This table collects the calculated band gap, ionisation energy and layer spacing of 12 sheets that contain chlorine. All values come from PBE+D3(BJ) calculations carried out in GPAW.

```
crystal                       form  band gap (eV)  ionisation energy (eV)  layer spacing (Å)
YCl3                      2 layers           4.81                   8.274             6.0072
CaCl2      turned 180°, Cl over Cl           5.58                   8.090             6.5066
MgCl2                     4 layers           5.73                   8.063             5.8579
CdCl2                     2 layers           3.73                   7.975             5.9019
ZnCl2                     4 layers           4.32                   7.783             5.8527
LiBiCl4                   2 layers           2.85                   7.430             5.9495
Re3S4Cl                   2 layers           1.37                   6.681             7.9838
NiCl2                     3 layers           1.09                   6.530             5.7454
Li2ReCl6                  2 layers           1.14                   6.461             5.7970
CuCl                      3 layers           2.27                   5.760             5.7549
Ga2Te2ICl                 2 layers           1.63                   5.689             7.2945
ZrCl2                     3 layers           0.83                   3.950             6.4488
```

Crystals with a higher ionisation energy tend to have a larger band gap as well. One departure from the tendency involves NiCl2 and Ga2Te2ICl. Although NiCl2 has the higher ionisation energy of the two, at 6.530 eV against 5.689 eV, its band gap of 1.09 eV is smaller than the 1.63 eV of Ga2Te2ICl. A nearly identical ionisation energy need not mean a similar band gap, as MgCl2 (8.063 eV, 5.73 eV) and CdCl2 (7.975 eV, 3.73 eV) show. The values of ionisation energy span the interval between ZrCl2, with 3.950 eV, and YCl3, with 8.274 eV.